For 13 films that contain tellurium, the table gives the electron affinity, surface energy and band gap. The calculations used PBE as implemented in Quantum ESPRESSO.

```json
[
  {"crystal": "TeO3(100)", "crystal structure": "Pnma", "film": "7.9 Å", "electron affinity (eV)": 8.2, "surface energy (J/m²)": 1.06, "band gap (eV)": 0.7},
  {"crystal": "SrTe(110)", "crystal structure": "rock salt", "film": "4.8 Å", "electron affinity (eV)": 2.4, "surface energy (J/m²)": 0.46, "band gap (eV)": 2.3},
  {"crystal": "LiInTe2(110)", "crystal structure": "I-42d", "film": "13.8 Å", "electron affinity (eV)": 4.0, "surface energy (J/m²)": 0.28, "band gap (eV)": 1.6},
  {"crystal": "ZnCdTeSe(11-20)", "crystal structure": "R3m", "film": "6.6 Å", "electron affinity (eV)": 3.9, "surface energy (J/m²)": 0.27, "band gap (eV)": 1.5},
  {"crystal": "Cd3Te2Se(010)", "crystal structure": "Imm2", "film": "6.9 Å", "electron affinity (eV)": 4.0, "surface energy (J/m²)": 0.22, "band gap (eV)": 1.5},
  {"crystal": "Ge3TeSeS(010)", "crystal structure": "Cm", "film": "10.0 Å", "electron affinity (eV)": 4.2, "surface energy (J/m²)": 0.21, "band gap (eV)": 0.7},
  {"crystal": "TlAgTe(010)", "crystal structure": "Pnma", "film": "7.4 Å", "electron affinity (eV)": 3.7, "surface energy (J/m²)": 0.19, "band gap (eV)": 1.0},
  {"crystal": "Zn2TeSe(11-20)", "crystal structure": "R3m", "film": "4.2 Å", "electron affinity (eV)": 3.3, "surface energy (J/m²)": 0.18, "band gap (eV)": 2.4},
  {"crystal": "Zn4TeSe2S(11-20)", "crystal structure": "P3m1", "film": "4.1 Å", "electron affinity (eV)": 3.2, "surface energy (J/m²)": 0.17, "band gap (eV)": 2.8},
  {"crystal": "HgCdTe2(11-20)", "crystal structure": "R3m", "film": "9.4 Å", "electron affinity (eV)": 4.3, "surface energy (J/m²)": 0.15, "band gap (eV)": 0.9},
  {"crystal": "GeTe(001)", "crystal structure": "Pnma", "film": "8.5 Å", "electron affinity (eV)": 4.0, "surface energy (J/m²)": 0.15, "band gap (eV)": 0.6},
  {"crystal": "Hg3TeSe2(010)", "crystal structure": "Imm2", "film": "13.6 Å", "electron affinity (eV)": 5.0, "surface energy (J/m²)": 0.14, "band gap (eV)": 0.2},
  {"crystal": "HgZnTe2(11-20)", "crystal structure": "P3m1", "film": "4.5 Å", "electron affinity (eV)": 3.5, "surface energy (J/m²)": 0.09, "band gap (eV)": 2.0}
]
```

The surface energy shows no clear trend with the band gap. The surface energy is highest for TeO3(100) and lowest for HgZnTe2(11-20).